Using UPET 0.3.1 with PET-MAD-S 1.6, the formation energy, minimum optical phonon frequency, volume per atom and density were computed for 11 crystals of space group Cmmm. The table below summarises the results.

<table>
<tr><th>crystal</th><th>formation energy (eV/atom)</th><th>min. optical phonon at Γ (cm⁻¹)</th><th>volume per atom (Å³)</th><th>density (g/cm³)</th></tr>
<tr><td>BeCdF4</td><td>-2.76</td><td>-452.2</td><td>11.08</td><td>4.931</td></tr>
<tr><td>CuSbF4</td><td>-1.84</td><td>-195.4</td><td>14.94</td><td>4.842</td></tr>
<tr><td>Zr2HfPb3S9</td><td>-1.19</td><td>-116.7</td><td>25.22</td><td>5.580</td></tr>
<tr><td>CsAsI4</td><td>-0.78</td><td>-71.8</td><td>50.39</td><td>3.930</td></tr>
<tr><td>Zr4CN</td><td>-1.09</td><td>30.2</td><td>16.57</td><td>6.530</td></tr>
<tr><td>Sr3PbF8</td><td>-3.86</td><td>63.2</td><td>16.49</td><td>5.219</td></tr>
<tr><td>Al5Cu</td><td>-0.04</td><td>97.2</td><td>14.97</td><td>3.669</td></tr>
<tr><td>Nb2V2CN3</td><td>-1.03</td><td>131.6</td><td>9.96</td><td>7.121</td></tr>
<tr><td>TiTaMo4</td><td>-0.18</td><td>136.7</td><td>16.19</td><td>10.472</td></tr>
<tr><td>TaMo</td><td>-0.09</td><td>142.8</td><td>16.76</td><td>13.714</td></tr>
<tr><td>TiMo</td><td>-0.10</td><td>169.6</td><td>15.99</td><td>7.468</td></tr>
</table>

Of the crystals in the table, TiMo had the highest minimum optical phonon frequency, at 169.6 cm⁻¹, and BeCdF4 the lowest, at -452.2 cm⁻¹. Crystals with a higher minimum optical phonon frequency tended to have a higher formation energy as well. This tendency did not hold for Sr3PbF8 and Zr2HfPb3S9. Although Sr3PbF8 had the higher minimum optical phonon frequency (63.2 cm⁻¹ against -116.7 cm⁻¹), its formation energy of -3.86 eV/atom was lower than the -1.19 eV/atom of Zr2HfPb3S9.

Imaginary phonon frequencies were written as negative values in the table. A structure with one or more of them was taken as not stable in this form.